### Maximum atomic spin moment, maximum gap near the Fermi level and defect formation energy for a set of point defects in crystals that contain aluminium

This table gives calculated values of the maximum atomic spin moment, maximum gap near the Fermi level and defect formation energy for 8 point defects in crystals that contain aluminium. The calculations used r2SCAN as implemented in VASP.

```
crystal	crystal structure	defect	max. spin moment of an atom (μB)	max. gap near the Fermi level (eV)	defect formation energy (eV)
Na7Al3O8	P-1	Na vacancy (site 7 of 7), cell of 35 atoms	0.174	3.650	3.74
Al2GaN3	P-3m1	N interstitial, cell of 25 atoms	0.223	2.945	5.38
Al2Ga2GeO8	C2/m	Ga vacancy, cell of 25 atoms	0.682	2.704	9.65
ScAl2GaN4	Pm	N vacancy (next to 1 Al, 2 Ga and 1 Sc), cell of 31 atoms	0.160	1.400	3.77
ScAl5N6	R3	N vacancy (site 2 of 4), cell of 23 atoms	0.297	1.350	5.46
Sc3Al4GaN8	Cm	N vacancy (site 4 of 8), cell of 31 atoms	0.177	0.827	4.86
Al3SbAs2	I-4m2	Al-on-Sb antisite, cell of 30 atoms	0.163	0.469	2.66
AlGaAsP	R3m	P interstitial, cell of 29 atoms	0.214	0.398	3.20
```

The defect formation energy ranges from 2.66 eV for the Al-on-Sb antisite in Al3SbAs2 to 9.65 eV for the Ga vacancy in Al2Ga2GeO8. Crystals with a higher defect formation energy tend to have a larger maximum atomic spin moment as well. The N vacancy in ScAl2GaN4 and the P interstitial in AlGaAsP go against this tendency. The defect formation energy of the N vacancy in ScAl2GaN4 is higher (3.77 eV against 3.20 eV), while its maximum atomic spin moment is smaller: 0.160 μB against 0.214 μB. All defects considered are neutral. Their energies refer to atoms exchanged with the pure elements.